**A table of mean nearest-neighbour distance, energy above the bulk and layer spacing for sheets that contain cadmium**

We used SevenNet 0.13.0 with SevenNet-0+D3(BJ) to calculate the mean nearest-neighbour distance, energy above the bulk and layer spacing of 9 sheets that contain cadmium. The table shows what came out.

```
crystal,form,mean nearest-neighbour distance (Å),energy above the bulk (J/m²),layer spacing (Å)
CdI2,3 layers,3.00,0.22,6.8649
ZnCdBr4,2 layers,2.67,0.18,6.2953
CdCl2,4 layers,2.66,0.19,5.9282
CdGeBr6,3 layers,2.55,0.16,6.2962
Cd2PCl,2 layers,2.54,0.25,7.0874
CdPSe3,2 layers,2.33,0.33,6.4146
In2Cd2O5,2 layers,2.25,0.39,12.4582
ZnCdP2S6,2 layers,2.15,0.30,6.4271
CdI2O6,2 layers,1.91,0.86,8.5585
```

In general, the mean nearest-neighbour distance goes down as the energy above the bulk goes up, although not in every case. CdI2 and CdGeBr6 depart from this pattern. The energy above the bulk is higher for CdI2 (0.22 J/m²) than for CdGeBr6 (0.16 J/m²), yet the mean nearest-neighbour distance of CdI2, at 3.00 Å, is larger than the 2.55 Å found for CdGeBr6.